Results: minimum direct gap, ionisation energy and mean nearest-neighbour distance of films with (110) faces

This section reports the minimum direct gap, ionisation energy and mean nearest-neighbour distance of 21 films with (110) faces. The values were calculated with the unnamed plane-wave code, using r2SCAN+D3(BJ)-ATM.

```
crystal        crystal structure                    film  minimum direct gap (eV)  ionisation energy (eV)  mean nearest-neighbour distance (Å)
HfSiO4(110)             I4_1/amd                  11.6 Å                    5.176                    8.23                               1.7084
GeO2(110)                 rutile                  15.7 Å                    2.261                    8.15                               1.8486
SnO2(110)                   Pbcn                   3.7 Å                    2.282                    8.01                               1.9699
ThSiO4(110)             I4_1/amd                   7.6 Å                    4.624                    7.23                               1.7530
Ca2Ge3O8(110)               C2/m                  15.4 Å                    3.807                    7.02                               1.8909
Cs2PtBr6(110)              Fm-3m                   3.8 Å                    2.098                    6.51                               2.7381
ZrO2(110)                 P2_1/c                   7.3 Å                    4.302                    6.24                               2.0234
KF(110)                rock salt                   3.8 Å                    5.626                    6.12                               2.4792
InAgSe2(110)               I-42d                   8.6 Å                    1.454                    5.89                               2.5609
CuBSe2(110)                I-42d                   5.6 Å                    1.018                    5.52                               2.0835
AlCuSe2(110)               I-42d                   8.0 Å                    1.966                    5.47                               2.3471
Mg3Zn2O5(110)             I4/mmm                   8.5 Å                    3.207                    5.07                               2.0934
YSc4GaN6(110)                  –  9 Å, Ga at the surface                    0.782                    4.40                               2.1632
YSc4InN6(110)                  –  9 Å, In at the surface                    0.872                    4.24                               2.2275
Sc4InN5(110)              I4/mmm                   6.8 Å                    1.369                    3.93                               2.2035
Sc3InN4(110)              P4/mmm                   4.6 Å                    1.462                    3.91                               2.1536
ScAlN2(110)               P4/mmm                  19.3 Å                    1.406                    3.73                               2.1041
Rb2Se(110)          antifluorite                  23.0 Å                    2.083                    3.49                               3.4263
YSc2N3(110)                    –   9 Å, Y at the surface                    0.419                    3.24                               2.2124
Sr2ZnAsP(110)             Cmc2_1                  16.3 Å                    1.050                    2.73                               2.6467
K2O(110)            antifluorite                   9.0 Å                    1.468                    2.47                               2.6436
```

In general, the ionisation energy is higher where the minimum direct gap is larger. This does not hold for Rb2Se(110) compared with CuBSe2(110). With a larger minimum direct gap, 2.083 eV versus 1.018 eV, Rb2Se(110) nonetheless has a lower ionisation energy, 3.49 eV versus 5.52 eV. Similarly, the results for K2O(110) and YSc4GaN6(110) do not fit the tendency. With 1.468 eV and 0.782 eV, respectively, the minimum direct gap is larger for K2O(110), but the ionisation energy of K2O(110), 2.47 eV, is lower than that of YSc4GaN6(110), 4.40 eV. For the subset of 3 crystals that contain yttrium, the average minimum direct gap amounts to 0.691 eV, whereas the other crystals average 2.592 eV. A comparison of Cs2PtBr6(110) and Rb2Se(110) shows that a similar minimum direct gap (2.098 eV, 2.083 eV) does not imply a similar ionisation energy (6.51 eV, 3.49 eV).